## Computed values of band gaps in crystals of space group C2/m

Quantum ESPRESSO 7.5 was used with RPBE to calculate band gaps. The calculations cover 18 crystals of space group C2/m. The table below gives the results. The crystal structures were relaxed beforehand with PBE. Mean atomic masses are taken from the chemical formulas. They are not outputs of the calculations.

| crystal | mean atomic mass (u) | band gap (eV) |
|---|---|---|
| In2Sn5 | 118 | 0.00 |
| Zr3HfSe8 | 90 | 0.00 |
| Ta3AlCo8 | 87 | 0.00 |
| Ta2NbAlCo8 | 79 | 0.00 |
| Hf2Ru5N7 | 69 | 0.00 |
| Hf2Mo5N7 | 67 | 0.00 |
| Ba4TaGaO8 | 66 | 3.22 |
| Nb3AlCo8 | 65 | 0.00 |
| GaInO3 | 47 | 1.62 |
| Al4Ni3 | 41 | 0.00 |
| ScGaN2 | 36 | 1.29 |
| Sr2ZnB2O6 | 33 | 3.88 |
| HfSi3O8 | 33 | 3.62 |
| Sr2MgB2O6 | 29 | 4.82 |
| ZnSiO3 | 28 | 2.88 |
| Li5TaO5 | 27 | 3.84 |
| Sc3Al2N5 | 26 | 0.75 |
| TiSi3O8 | 22 | 1.80 |

Crystals with a larger band gap mostly have a lower mean atomic mass. Ba4TaGaO8 and Sc3Al2N5 are an example of an exception. Although the band gap of Ba4TaGaO8 is larger, at 3.22 eV against 0.75 eV, its mean atomic mass is higher, at 66 u against 26 u. Consider the 8 crystals that contain oxygen. Their band gap averages 3.21 eV. The remaining crystals average 0.20 eV.